**Sulfur-doped crystals compared by change in volume per atom and distance to the site's neighbours**

This table holds calculated values of change in volume per atom and distance to the site's neighbours for 10 sulfur-doped crystals. The calculations used PBEsol and were run in VASP.

| crystal | crystal structure | defect | change in volume (%) | mean distance to neighbours (Å) |
|---|---|---|---|---|
| K3Bi | P6_3/mmc | S-doped, cell of 24 atoms | -1.3 | 3.800 |
| PdTe2 | Pa-3 | S-doped, cell of 24 atoms | -1.8 | 2.610 |
| CdHg4Te5 | R3m | S-doped, cell of 30 atoms | -2.0 | 2.598 |
| In2CdSe4 | P-42m | S-doped, cell of 28 atoms | -0.7 | 2.507 |
| TaNbMoP3 | R3 | S-doped, cell of 24 atoms | -0.1 | 2.486 |
| Al2SbAs | P-4m2 | S-doped, cell of 32 atoms | -0.7 | 2.481 |
| Al2PN | P3m1 | S-doped, cell of 36 atoms | 4.3 | 2.441 |
| Al5GaP6 | Pm | S-doped, cell of 24 atoms | -0.7 | 2.426 |
| AlGaPN | P3m1 | S-doped, cell of 36 atoms | 0.1 | 2.329 |
| BeSe | zinc blende | S-doped, cell of 54 atoms | -0.6 | 2.134 |

At the top of the change in volume per atom range stands S-doped Al2PN with 4.3 %. At the bottom stands S-doped CdHg4Te5 with -2.0 %. In most pairs of crystals, the one with the larger change in volume per atom has the smaller distance to the site's neighbours. Compare S-doped TaNbMoP3 and S-doped Al5GaP6: the change in volume per atom is -0.1 % for S-doped TaNbMoP3 and -0.7 % for S-doped Al5GaP6, while the distance to the site's neighbours is 2.486 Å and 2.426 Å. Against the tendency, the distance to the site's neighbours of S-doped TaNbMoP3 is larger. Among the 4 crystals that contain phosphorus, the change in volume per atom averages 0.9 %. Outside this group the average is -1.2 %.